Listed below are 12 crystals of space group Cmmm with their density, band gap and mean nearest-neighbour distance, as computed with WC in GPAW 26.7.0.

```json
[
  {"crystal": "AuSn", "density (g/cm³)": 12.3, "band gap (eV)": 0.00, "mean nearest-neighbour distance (Å)": 2.996},
  {"crystal": "TaWSi2Ge2", "density (g/cm³)": 10.6, "band gap (eV)": 0.00, "mean nearest-neighbour distance (Å)": 2.671},
  {"crystal": "WMoSi2Ge2", "density (g/cm³)": 9.4, "band gap (eV)": 0.00, "mean nearest-neighbour distance (Å)": 2.629},
  {"crystal": "HfSnO4", "density (g/cm³)": 8.1, "band gap (eV)": 2.31, "mean nearest-neighbour distance (Å)": 2.072},
  {"crystal": "TaAlO4", "density (g/cm³)": 7.2, "band gap (eV)": 1.85, "mean nearest-neighbour distance (Å)": 1.947},
  {"crystal": "YTaO4", "density (g/cm³)": 7.0, "band gap (eV)": 2.69, "mean nearest-neighbour distance (Å)": 2.023},
  {"crystal": "TiNb", "density (g/cm³)": 6.9, "band gap (eV)": 0.00, "mean nearest-neighbour distance (Å)": 2.801},
  {"crystal": "SiGeO4", "density (g/cm³)": 5.2, "band gap (eV)": 2.89, "mean nearest-neighbour distance (Å)": 1.815},
  {"crystal": "ZrSiO4", "density (g/cm³)": 4.9, "band gap (eV)": 1.46, "mean nearest-neighbour distance (Å)": 1.856},
  {"crystal": "ScAsO4", "density (g/cm³)": 4.8, "band gap (eV)": 0.77, "mean nearest-neighbour distance (Å)": 1.881},
  {"crystal": "LiFeF4", "density (g/cm³)": 3.4, "band gap (eV)": 0.57, "mean nearest-neighbour distance (Å)": 1.948},
  {"crystal": "LiFeH4", "density (g/cm³)": 2.5, "band gap (eV)": 0.00, "mean nearest-neighbour distance (Å)": 1.634}
]
```

AuSn has the largest mean nearest-neighbour distance in the table, 2.996 Å. The smallest value, 1.634 Å, belongs to LiFeH4. In general, the mean nearest-neighbour distance is larger where the density is higher. HfSnO4 departs from this tendency: its density is higher than that of TiNb (8.1 g/cm³ against 6.9 g/cm³), yet its mean nearest-neighbour distance is smaller (2.072 Å against 2.801 Å). Another exception concerns SiGeO4 and LiFeF4. The density of SiGeO4, 5.2 g/cm³, is higher than that of LiFeF4, 3.4 g/cm³, yet the mean nearest-neighbour distance of SiGeO4, 1.815 Å, is smaller than that of LiFeF4, 1.948 Å. YTaO4 and TiNb have nearly the same density (7.0 g/cm³ and 6.9 g/cm³) but clearly different values of mean nearest-neighbour distance (2.023 Å and 2.801 Å).

WC generally underestimates band gaps relative to experiment.